**Table of Debye temperature and volume per atom for crystals of space group P-4m2 that contain oxygen**

For 10 crystals of space group P-4m2 that contain oxygen I have put together the Debye temperature and volume per atom below. None of these numbers are measured. They come from PBEsol calculations run in VASP. I should add that the mean atomic mass was not calculated in the runs. You get it from the formula alone.

| crystal | elastic Debye temperature (K) | volume per atom (Å³) | mean atomic mass (u) |
|---|---|---|---|
| Cd2SeO | 180 | 21.11 | 79.9 |
| Gd2O3 | 327 | 15.92 | 72.5 |
| CdCoO2 | 231 | 13.43 | 50.8 |
| MgZnCd2O4 | 307 | 13.92 | 47.3 |
| Y2O3 | 420 | 15.32 | 45.2 |
| Zn2SO | 361 | 15.19 | 44.7 |
| ZrNbO4 | 519 | 10.68 | 41.4 |
| Lu2TaNbSi4O16 | 611 | 10.73 | 41.3 |
| Mg2ZnCdO4 | 387 | 12.85 | 36.3 |
| MgCuO2 | 456 | 10.59 | 30.0 |

The Debye temperature and the mean atomic mass mostly move in opposite directions here, with a higher Debye temperature usually meaning a lower mean atomic mass. Compare ZrNbO4 with Mg2ZnCdO4: the Debye temperature is 519 K for ZrNbO4 and 387 K for Mg2ZnCdO4, so ZrNbO4 has the higher Debye temperature. Even so, its mean atomic mass of 41.4 u is higher than the 36.3 u of Mg2ZnCdO4.